**Computed change in volume per atom and distance to the site's neighbours of chromium-doped crystals**

For 17 chromium-doped crystals, the change in volume per atom and distance to the site's neighbours were calculated at the PET-OMat-S level in UPET 0.3.1. The results are tabulated below.

```
crystal    crystal structure                                                                defect  change in volume (%)  mean distance to neighbours (Å)
RuMo                 WC type                                            Cr-doped, cell of 36 atoms                  -0.7                           2.7100
TiAs               NiAs type  Cr-doped, −0.8% biaxial strain in the (0001) plane, cell of 36 atoms                  -0.6                           2.5605
CdSe                wurtzite                                            Cr-doped, cell of 36 atoms                  -1.0                           2.5330
AlCo               CsCl type                                            Cr-doped, cell of 32 atoms                   0.0                           2.4659
AlFeCo2              Heusler                                            Cr-doped, cell of 32 atoms                   0.1                           2.4649
Fe                       bcc                                            Cr-doped, cell of 32 atoms                   0.4                           2.4556
FeNiSi4                 R-3m                                            Cr-doped, cell of 24 atoms                   1.1                           2.4239
CuInS2                 I-42d                                            Cr-doped, cell of 40 atoms                   1.0                           2.4219
ScTi3Fe8                 R3m                                            Cr-doped, cell of 36 atoms                   0.0                           2.4140
WB2                 P6_3/mmc                                            Cr-doped, cell of 48 atoms                  -0.8                           2.3099
MnB2                  P6/mmm                                            Cr-doped, cell of 24 atoms                   0.2                           2.2671
TaNbC2                  R-3m                                            Cr-doped, cell of 28 atoms                  -1.2                           2.2050
MoN                 P6_3/mmc                                            Cr-doped, cell of 32 atoms                  -1.2                           2.1166
HfTiNi2O6                 R3                                            Cr-doped, cell of 40 atoms                  -0.3                           2.0490
TiVO4                   Cmmm                                            Cr-doped, cell of 24 atoms                  -0.1                           1.9963
InN                 wurtzite                                            Cr-doped, cell of 48 atoms                  -1.1                           1.9142
Mg2VO4                spinel                                            Cr-doped, cell of 28 atoms                  -0.5                           1.8351
```

Across these crystals, the distance to the site's neighbours gave no useful indication of the change in volume per atom.